**Crystals that contain aluminium compared by band gaps**

For 12 crystals that contain aluminium, the band gaps given here were computed with GLLB-SC, using GPAW. The crystal structures used here had been relaxed beforehand with r2SCAN. No calculation lies behind the mean atomic mass, which is determined by the composition given in the formula.

```
crystal             band gap (eV)  mean atomic mass (u)
YAl3O6 (C2/m)                 8.1                    27
ScAl3N4 (P3m1)                5.3                    23
Sc2Al3BN6 (Cm)                5.0                    22
ZnAlGaS4 (I-4)                4.8                    41
Sc2AlInN4 (C2/m)              3.4                    36
Al5InN6 (P3m1)                2.7                    28
Al2GaInP4 (Pm)                2.5                    45
Al3SbAs2 (Cm)                 1.9                    59
AlInHgTe2S2 (C2)              1.6                    95
AlGa2InAs4 (P-42m)            1.1                    73
InAlSb2 (R3m)                 1.0                    96
AlIn2As3 (Imm2)               1.0                    80
```

- The 7 crystals that contain indium have a mean band gap of 1.9 eV, while the remaining ones average 5.0 eV.
- Sorting the table by mean atomic mass shows the band gap changing in the opposite direction in most cases, if not in all.
- Among the crystals that break the pattern are YAl3O6 and Sc2Al3BN6, where a higher mean atomic mass for YAl3O6 (27 u against 22 u) goes with a larger band gap (8.1 eV against 5.0 eV).
- ZnAlGaS4 and Al5InN6 likewise run against the tendency, since ZnAlGaS4 combines the higher mean atomic mass of the two, 41 u versus 28 u, with a band gap of 4.8 eV that is larger than the 2.7 eV found for Al5InN6.